### Density, formation energy and mean nearest-neighbour distance across crystals that contain niobium

For 14 crystals that contain niobium, we calculated the density, formation energy and mean nearest-neighbour distance. The calculations used r2SCAN and were carried out in VASP 6.6.1.

| crystal | structure | density (g/cm³) | formation energy (eV/atom) | mean nearest-neighbour distance (Å) |
|---|---|---|---|---|
| NbAg5Sn2 | Pmm2 | 9.5 | 0.15 | 2.869 |
| Nb2CrMo3 | R-3m | 8.9 | 0.13 | 2.693 |
| NbWSi2C4 | P3m1 | 6.7 | 0.04 | 1.939 |
| Ta3Nb2 | I4/mmm | 13.4 | 0.00 | 2.858 |
| TaNbSe5 | C2/m | 5.6 | -0.50 | 2.501 |
| NbV4Si3 | I4/mcm | 5.8 | -0.54 | 2.453 |
| NbPt2Si3 | Pmc2_1 | 10.3 | -0.68 | 2.455 |
| NbN | wurtzite | 6.8 | -0.95 | 1.973 |
| HfTiNbC3 | I4mm | 8.7 | -0.97 | 2.188 |
| TaNbVN3 | P3m1 | 10.0 | -1.09 | 2.162 |
| TiNbWN3 | Pm | 9.9 | -1.25 | 2.159 |
| HfNb3O8 | C2/m | 6.8 | -3.02 | 2.039 |
| Ta3NbO10 | Pmm2 | 7.6 | -3.03 | 1.930 |
| Sr2ZrNbO6 | I4/m | 5.6 | -3.36 | 2.155 |

Look down the table, and a pattern appears. A higher formation energy generally goes with a larger mean nearest-neighbour distance. NbWSi2C4 and HfTiNbC3 go against this tendency. NbWSi2C4 has the higher formation energy, 0.04 eV/atom against -0.97 eV/atom. Yet its mean nearest-neighbour distance is smaller, 1.939 Å against 2.188 Å. The tendency also breaks down for NbN and TiNbWN3. With -0.95 eV/atom, NbN has a higher formation energy than TiNbWN3, which has -1.25 eV/atom. Even so, the mean nearest-neighbour distance of NbN is smaller, at 1.973 Å versus 2.159 Å. Among the crystals, 3 contain oxygen. Their mean formation energy is -3.14 eV/atom, compared with -0.51 eV/atom for the others.